Table of maximum gap near the Fermi level, maximum shift of a host atom and defect formation energy for point defects in crystals that contain selenium

We consider 10 point defects in crystals that contain selenium. Their maximum gap near the Fermi level, maximum shift of a host atom and defect formation energy were computed in the unnamed plane-wave code at the PBEsol level and are listed below.

```
crystal	crystal structure	defect	max. gap near the Fermi level (eV)	max. shift of a host atom (Å)	defect formation energy (eV)
Ca3SnSe4	Pmmm	F interstitial, cell of 33 atoms	1.024	0.35	-2.98
Sc2Se3	R-3	Sc interstitial, cell of 41 atoms	0.618	0.20	-2.14
Cd6Se5S	R3	S-on-Se antisite (site 2 of 3), cell of 24 atoms	0.603	0.09	-0.11
ScSbTe2Se	–	Te-on-Se antisite, sheet, cell of 35 atoms	1.013	0.05	0.26
MgAlGaSe4	I-4	Ga-on-Al antisite, cell of 35 atoms	2.144	0.03	0.65
Mo5Te2Se8	–	Te-on-Se antisite (site 4 of 8), sheet, cell of 30 atoms	1.452	0.06	0.70
Zn6TeSeS4	P3m1	S interstitial, cell of 37 atoms	0.738	0.92	1.56
BaSc2Se4O12	P-1	Se interstitial, cell of 39 atoms	2.312	0.59	2.17
GaCuSiSe4	I-4	Si vacancy, cell of 34 atoms	1.022	0.79	2.39
GaIn5Se6	–	Ga-on-Se antisite (site 5 of 6), sheet, cell of 36 atoms	0.658	0.23	3.05
```

In this table, the defect formation energy and the maximum gap near the Fermi level show no clear relation. The maximum gap near the Fermi level spans a range from 0.603 eV for the S-on-Se antisite in Cd6Se5S to 2.312 eV for the Se interstitial in BaSc2Se4O12.

Each defect is neutral. Its energy is stated for atoms exchanged with the pure elements.